Crystals of space group Pmm2: mean nearest-neighbour distance, density and formation energy

Values of mean nearest-neighbour distance, density and formation energy for 10 crystals of space group Pmm2 are given below. They were calculated with VASP at the PBE level. Mean atomic masses are given from the formula and are not calculation results.

| crystal | mean nearest-neighbour distance (Å) | density (g/cm³) | formation energy (eV/atom) | mean atomic mass (u) |
|---|---|---|---|---|
| Nb2CuIr | 2.76 | 11.6 | −0.217 | 110 |
| Ti2Ta2CN3 | 2.15 | 10.2 | −1.242 | 64 |
| In2CuAg5 | 2.91 | 9.5 | −0.011 | 104 |
| SiPb2C | 2.25 | 7.7 | 0.461 | 114 |
| GaIn5N6 | 2.11 | 6.6 | 0.030 | 61 |
| TiNbCN | 2.22 | 6.3 | −0.643 | 42 |
| Ga3InAs3P | 2.46 | 4.9 | −0.318 | 72 |
| AlGaIn2As4 | 2.56 | 4.9 | −0.309 | 78 |
| Y2AlBN4 | 1.85 | 4.5 | −0.793 | 34 |
| Al5GaP6 | 2.38 | 2.6 | −0.594 | 33 |

Crystals with a higher mean atomic mass mostly have a higher formation energy as well. Compare Ti2Ta2CN3 with Al5GaP6. The mean atomic mass is 64 u for Ti2Ta2CN3 and 33 u for Al5GaP6. The formation energy is −1.242 eV/atom for Ti2Ta2CN3 and −0.594 eV/atom for Al5GaP6, so Ti2Ta2CN3 has the lower formation energy despite its higher mean atomic mass. Mean formation energy: −0.662 eV/atom for the 4 crystals that contain nitrogen, −0.165 eV/atom for the rest. With PBE, volumes tend to be slightly too large. This makes the densities slightly too low. Some of these crystals exist only on paper. Calculations like these cannot show whether all of them can be made.